Net spin moment per atom, volume per atom and formation energy for crystals of space group C2/m

For 10 crystals of space group C2/m, the net spin moment per atom, volume per atom and formation energy below were calculated with PBE+U using VASP. Mean atomic mass is derived from composition and is not a calculated result.

| crystal | net moment per atom (μB) | volume per atom (Å³) | formation energy (eV/atom) | mean atomic mass (u) |
|---|---|---|---|---|
| Sr2V4O9F2 | 0.000 | 12.4 | -2.91 | 33.0 |
| Li3FeCo2O6 | 0.417 | 8.6 | -1.83 | 24.2 |
| NaVSe2O8 | 0.000 | 14.4 | -1.62 | 30.0 |
| Li4In3FeO8 | 0.312 | 10.9 | -2.02 | 34.8 |
| Cs2Sc2Co2O7 | 0.000 | 22.6 | -2.12 | 45.0 |
| VZn4BiO8 | 0.027 | 12.2 | -1.79 | 46.4 |
| FePbBiO5 | 0.000 | 14.9 | -1.40 | 69.0 |
| Na2VCoF7 | 0.273 | 13.4 | -2.94 | 26.3 |
| NaLa2VO6 | 0.000 | 14.8 | -3.18 | 44.8 |
| MnCr2Se2O10 | 0.333 | 13.7 | -1.46 | 31.8 |

The net spin moment per atom averages 0.243 μB among the 3 crystals that contain iron and 0.090 μB among the others. Net spin moment per atom and volume per atom tend to run opposite ways: a larger net spin moment per atom mostly means a smaller volume per atom. MnCr2Se2O10 and VZn4BiO8 run against the tendency. MnCr2Se2O10 has the larger net spin moment per atom, 0.333 μB against 0.027 μB, yet the larger volume per atom, 13.7 Å³ against 12.2 Å³.